**Computed minimum direct gap and formation energy for crystals that contain hafnium**

The table lists the calculated minimum direct gap and formation energy of 19 crystals that contain hafnium, obtained at the PBEsol level with GPAW 26.7.0. The average atomic mass came from the formula alone, not from the calculations.

```
crystal	structure	minimum direct gap (eV)	formation energy (eV/atom)	mean atomic mass (u)
Y2ZrHfO7	Cm	4.5	-3.513	50.9
Ba3Hf2SnO9	P-3m1	4.5	-3.054	68.8
Zr3HfO8	Amm2	4.2	-3.527	48.3
Ca6HfO8	Fm-3m	4.1	-3.149	36.5
ZrHfSi2O8	C222	3.7	-2.939	37.8
ZrHfPb2O6	R3m	3.0	-2.555	78.0
SrCaHfTiO6	I-4	2.9	-3.292	45.0
HfGe3O8	P2	2.7	-2.139	43.7
Sr2HfTiO6	P4mm	2.7	-3.295	49.8
NaSrHfNbO6	F-43m	2.5	-2.976	47.8
HfCdO3	Cm	2.2	-2.447	67.8
HfSnO4	Pmmm	2.0	-2.631	60.2
SrHfCO	P3m1	1.6	-1.431	73.5
Sr2HfSnN4	C2/m	1.3	-0.897	66.1
Hf2SiPbO8	P3m1	1.3	-2.319	60.0
ZrHfS4	Pc	1.2	-1.535	66.3
NaScHfTiO6	F-43m	1.1	-2.745	39.0
HfSnS4	P2_1	0.9	-0.892	70.9
HfTi2GeO8	P422	0.5	-2.644	39.6
```

Crystals with a larger minimum direct gap mostly had a lower formation energy. Not every pair followed this tendency. HfGe3O8 had the larger minimum direct gap (2.7 eV against 1.1 eV for NaScHfTiO6), yet its formation energy was higher: -2.139 eV/atom against -2.745 eV/atom.

A similar departure appeared when SrHfCO was set beside HfTi2GeO8. Although the minimum direct gap of SrHfCO was larger, at 1.6 eV to 0.5 eV, its formation energy was higher, at -1.431 eV/atom against -2.644 eV/atom. Averaged over the 16 crystals that contain oxygen, the minimum direct gap came to 2.7 eV. For the others it was 1.1 eV.